## Calculated density of states near the Fermi level and work function for films with (110) faces

Table of density of states near the Fermi level and work function for 9 films with (110) faces. The calculations were done in VASP 6.6.1 with rVV10. The structures used here were relaxed with PBE first.

```
crystal        crystal structure    film  DOS within 0.2 eV of the Fermi level (states/eV per atom)  work function (eV)
ZrTiN2(110)               P4/mmm   8.9 Å                                                        0.5               2.586
TiN(110)               rock salt  10.5 Å                                                        0.5               3.501
TaVC2(110)                P4/mmm  10.9 Å                                                        0.6               4.097
AlGeAsSe(110)             P4/mmm   8.2 Å                                                        0.3               4.191
Hf2NiRu(110)             Heusler   9.1 Å                                                        0.7               4.264
TiMoSi4(110)                F222   6.1 Å                                                        0.6               4.413
MgRh(110)              CsCl type   6.6 Å                                                        0.9               4.581
AlFeCo2(110)              P4/mmm   8.1 Å                                                        0.6               4.951
CoPt(110)                 P4/mmm   9.5 Å                                                        1.4               5.319
```

In most cases the crystal with the larger work function also has the higher density of states near the Fermi level. Not every pair follows it. For AlFeCo2(110) the work function is 4.951 eV and for Hf2NiRu(110) it is 4.264 eV, but the density of states near the Fermi level of AlFeCo2(110) (0.6 states/eV per atom) is lower than that of Hf2NiRu(110) (0.7 states/eV per atom). The density of states near the Fermi level of CoPt(110) is highest in the table at 1.4 states/eV per atom, while that of AlGeAsSe(110) is lowest at 0.3 states/eV per atom.